**A table of calculated change in volume per atom and distance to the site's neighbours for nickel-doped crystals**

Using the unnamed code and PBE, we determined the change in volume per atom and distance to the site's neighbours of 10 nickel-doped crystals. The table summarizes these results.

```
crystal   crystal structure                      defect  change in volume (%)  mean distance to neighbours (Å)
Mn3PdTe4               C2/m  Ni-doped, cell of 32 atoms                 −1.41                            2.806
PtIrMo6                Pm-3  Ni-doped, cell of 32 atoms                 −0.88                            2.731
PtRu2                  Immm  Ni-doped, cell of 27 atoms                 −0.60                            2.730
PtSi                   Pnma  Ni-doped, cell of 32 atoms                 −1.22                            2.619
AlRh              CsCl type  Ni-doped, cell of 32 atoms                 −0.47                            2.569
Zn5CdO6                P3m1  Ni-doped, cell of 36 atoms                 −0.28                            1.953
Pd2Pt                 P-3m1  Ni-doped, cell of 24 atoms                 −0.88                            2.754
CoRh                   R-3m  Ni-doped, cell of 32 atoms                 −0.86                            2.592
Al2Ir                P4/mmm  Ni-doped, cell of 24 atoms                 −1.07                            2.571
CrFeO3                  R-3  Ni-doped, cell of 40 atoms                 −0.62                            2.002
```

The data showed a general tendency for the change in volume per atom to be smaller where the distance to the site's neighbours was larger. The tendency did not hold for Ni-doped PtRu2 compared with Ni-doped Al2Ir: with a larger distance to the site's neighbours (2.730 Å against 2.571 Å), Ni-doped PtRu2 had a larger change in volume per atom, −0.60 % against −1.07 %. Ni-doped Pd2Pt and Ni-doped PtSi also departed from the trend. Although the distance to the site's neighbours of Ni-doped Pd2Pt (2.754 Å) was larger than that of Ni-doped PtSi (2.619 Å), the change in volume per atom of Ni-doped Pd2Pt was larger, at −0.88 % compared with −1.22 %. The change in volume per atom of Ni-doped AlRh (−0.47 %) and that of Ni-doped Al2Ir (−1.07 %) differed clearly, although their distance to the site's neighbours was nearly the same, at 2.569 Å and 2.571 Å. Among these crystals, the change in volume per atom was largest for Ni-doped Zn5CdO6, with −0.28 %, and smallest for Ni-doped Mn3PdTe4, with −1.41 %.